## Crystals that contain rhenium: density and mean nearest-neighbour distance

The table lists the density and mean nearest-neighbour distance of 13 crystals that contain rhenium, calculated with rev-vdW-DF2 in Quantum ESPRESSO. The mean atomic mass needs no calculation beyond the formula itself.

| crystal | density (g/cm³) | mean nearest-neighbour distance (Å) | mean atomic mass (u) |
|---|---|---|---|
| ReMo3Se3S5 (P3m1) | 6.4 | 2.4493 | 72.6 |
| ReMoS4 (P-6m2) | 6.4 | 2.4068 | 68.4 |
| Ta2NbReS8 (P3m1) | 6.5 | 2.4548 | 74.8 |
| ReWS4 (P-6m2) | 7.7 | 2.4091 | 83.0 |
| ReWS4 (C2/m) | 7.8 | 2.3969 | 83.0 |
| Re2Mo2Se7S (P3m1) | 8.0 | 2.5124 | 95.8 |
| ReMoTe2Se2 (P-6m2) | 8.3 | 2.6292 | 115.9 |
| Re2SeS3 (P-6m2) | 8.4 | 2.4224 | 91.3 |
| ReSeS (R3m) | 8.8 | 2.4413 | 99.1 |
| Re2Te2SeS (P3m1) | 9.3 | 2.5770 | 123.1 |
| ReWSe4 (P-6m2) | 9.3 | 2.5365 | 114.3 |
| Re4Te7Se (P3m1) | 9.3 | 2.6817 | 143.1 |
| Re4Te5SeS2 (P3m1) | 9.6 | 2.5881 | 127.2 |

Re4Te7Se has the largest mean nearest-neighbour distance in the table (2.6817 Å) and ReWS4 (C2/m) the smallest (2.3969 Å). Where the mean nearest-neighbour distance is larger, the mean atomic mass is mostly higher too. Compare Ta2NbReS8 with Re2SeS3: the mean nearest-neighbour distance is 2.4548 Å and 2.4224 Å respectively, so Ta2NbReS8 has the larger mean nearest-neighbour distance, yet its mean atomic mass is lower (74.8 u against 91.3 u). ReMo3Se3S5 and ReWS4 (P-6m2) are a further exception. ReMo3Se3S5 has the larger mean nearest-neighbour distance (2.4493 Å against 2.4091 Å), yet its mean atomic mass of 72.6 u is lower than that of ReWS4 (P-6m2), which is 83.0 u.